Calculated density, band gap, maximum zone-centre phonon frequency without LO shift and minimum optical phonon frequency of crystals that contain oxygen

This table contains calculated values of density, band gap, maximum zone-centre phonon frequency without LO shift and minimum optical phonon frequency for 7 crystals that contain oxygen. All calculations were done in VASP using PBEsol.

```
crystal	structure	density (g/cm³)	band gap (eV)	max. phonon at Γ, no LO shift (cm⁻¹)	min. optical phonon at Γ (cm⁻¹)
TiCuO2	R-3m	5.4	0.0	682.25	130
Lu3MgO	Pm-3m	9.3	0.0	381.96	99
Ti3SnO8	Cmmm	5.0	1.7	776.44	-38
HfSiSn2O8	Cmmm	7.1	2.2	800.47	73
LaAuO2	R-3m	8.1	2.4	641.22	83
Si2SnCO8	Immm	4.9	2.7	953.23	-446
BAsO4	I-4	3.6	4.4	940.94	203
```

A larger band gap usually goes together with a higher maximum zone-centre phonon frequency without LO shift in this table. This does not hold for LaAuO2 and Ti3SnO8: LaAuO2 has the larger band gap of the two, 2.4 eV compared with 1.7 eV, while its maximum zone-centre phonon frequency without LO shift of 641.22 cm⁻¹ is lower than the 776.44 cm⁻¹ of Ti3SnO8.

Band gaps calculated with PBEsol are usually smaller than measured ones. The table reports imaginary phonon frequencies as negative values. Any such value means that the structure is unstable in its present form.